The table below lists the density of states near the Fermi level and maximum shift of a host atom of 14 point defects in crystals that contain aluminium. All values were calculated with PBE in the unnamed plane-wave code.

```
crystal      crystal structure                                                             defect  DOS within 0.4 eV of the Fermi level (states/eV per atom)  max. shift of a host atom (Å)
Y2AlSi2                   Immm                                       Al vacancy, cell of 34 atoms                                                      0.511                          0.070
Al5NiPt2Ru2               P4mm         Pt vacancy (next to 8 Al, 5 Pt and 1 Ru), cell of 39 atoms                                                      0.437                          0.098
TiNbAl6                   Cmmm                         Al vacancy (site 2 of 3), cell of 47 atoms                                                      0.423                          0.150
TiAlIr2                 P4/mmm                                   O interstitial, cell of 33 atoms                                                      0.389                          0.348
TiAl6Mo                   C2/m                                   O interstitial, cell of 25 atoms                                                      0.363                          0.211
Al2CuAg                   P2/m                                       Cu vacancy, cell of 31 atoms                                                      0.355                          0.117
VAl3                    I4/mmm                                   N interstitial, cell of 37 atoms                                                      0.355                          0.086
Zn3Al5Au4                P-42m  Au-on-Zn antisite (next to 2 Al, 4 Au and 4 Zn), cell of 24 atoms                                                      0.338                          0.081
ScHf3Al12                 P4mm                         Hf vacancy (site 2 of 3), cell of 31 atoms                                                      0.329                          0.159
Al5Mo                     R-3c       Mo-on-Al antisite (next to 10 Al and 2 Mo), cell of 48 atoms                                                      0.305                          0.125
Ti2AlN3                   C2/m                                       Al vacancy, cell of 35 atoms                                                      0.247                          0.169
NbAl10Mo                   R-3                                Mo-on-Nb antisite, cell of 48 atoms                                                      0.228                          0.023
AlCu                      C2/m        Cu-on-Al antisite (next to 5 Al and 6 Cu), cell of 30 atoms                                                      0.221                          0.130
Al6CoIr5                  Cmmm         Al vacancy (next to 6 Al, 1 Co and 7 Ir), cell of 35 atoms                                                      0.208                          0.071
```

The values in the table do not show any clear tendency linking the maximum shift of a host atom with the density of states near the Fermi level. Of the crystals in the table, the Al vacancy in Y2AlSi2 has the highest density of states near the Fermi level, at 0.511 states/eV per atom, and the Al vacancy in Al6CoIr5 has the lowest, at 0.208 states/eV per atom.